Results for crystals with the rock-salt structure: Young's modulus, elastic constant C12 and lattice parameter a

The following 10 crystals with the rock-salt structure were calculated with LDA in CP2K 2026.2. The table gives their Young's modulus, elastic constant C12 and lattice parameter a.

```
crystal  Young's modulus (GPa)  C12 (GPa)  a (Å)
VN                       473.5     177.65  4.045
YN                       325.1      85.40  4.817
MgO                      321.5      91.39  4.195
GeC                      293.1     142.57  4.288
LaN                      192.1      84.82  5.240
ZrS                      185.4      47.06  5.121
YSb                      102.7      16.36  6.056
SnSb                      77.3      20.05  6.042
YTe                       75.1      15.06  6.028
InS                       48.1      61.77  5.539
```

Of the crystals in the table, YSb has the largest lattice parameter a, at 6.056 Å, and VN has the smallest lattice parameter a, at 4.045 Å. Ranked by elastic constant C12, the crystals largely fall in the reverse order in lattice parameter a, but the match is not exact. One exception is GeC compared with MgO. Its elastic constant C12 of 142.57 GPa exceeds the 91.39 GPa of MgO, while its lattice parameter a of 4.288 Å is larger than the 4.195 Å of MgO. Splitting the table, the 3 crystals that contain yttrium give a mean lattice parameter a of 5.634 Å and the others a mean of 4.924 Å.